For 13 crystals that contain tin, the Debye temperature, minimum optical phonon frequency and density are given in the following table. The values were obtained from calculations with PBE in SIESTA. The column of mean atomic mass was not produced by the calculations. It is simply worked out from the formula.

```
crystal           structure  mean atomic mass (u)  elastic Debye temperature (K)  min. optical phonon at Γ (cm⁻¹)  density (g/cm³)
BaSnO3     cubic perovskite                 60.81                          492.9                            114.0             6.75
Sc2SnPbO6               R-3                 51.18                          418.0                             54.5             5.73
ZrNiSn         half-Heusler                 89.54                          381.7                            191.7             7.67
Sc3GeSn               Pm-3m                 65.24                          337.7                             37.3             4.27
Ti2SnPbO6               R-3                 51.76                          336.2                             18.5             5.33
MgCuSn         half-Heusler                 68.85                          315.4                            170.8             5.62
SnPbBi2O6               R-3                 83.99                          261.3                             64.8             8.03
CuSnP2                I-42d                 61.05                          250.2                             86.7             4.60
MgAuSn         half-Heusler                113.33                          216.2                            132.4             8.14
TiSnSe4                Imma                 80.41                          202.3                             23.7             5.07
PtSn2              fluorite                144.17                          169.2                            121.2            10.03
CdCu2Sn               P-6m2                 89.55                          162.4                             84.9             7.68
InAg2Sn                Cmmm                112.32                          100.9                             26.5             8.55
```

- Of all crystals in the table, BaSnO3 has the highest Debye temperature, 492.9 K, while InAg2Sn has the lowest Debye temperature, 100.9 K.
- A higher Debye temperature mostly goes with a lower mean atomic mass in this table, but not in every case.
- An exception to this tendency is formed by ZrNiSn and CuSnP2. The Debye temperature of ZrNiSn is higher (381.7 K against 250.2 K), yet its mean atomic mass (89.54 u) is higher than that of CuSnP2 (61.05 u).
- For the 4 crystals that contain oxygen, the Debye temperature averages 377.1 K. The remaining crystals average 237.3 K.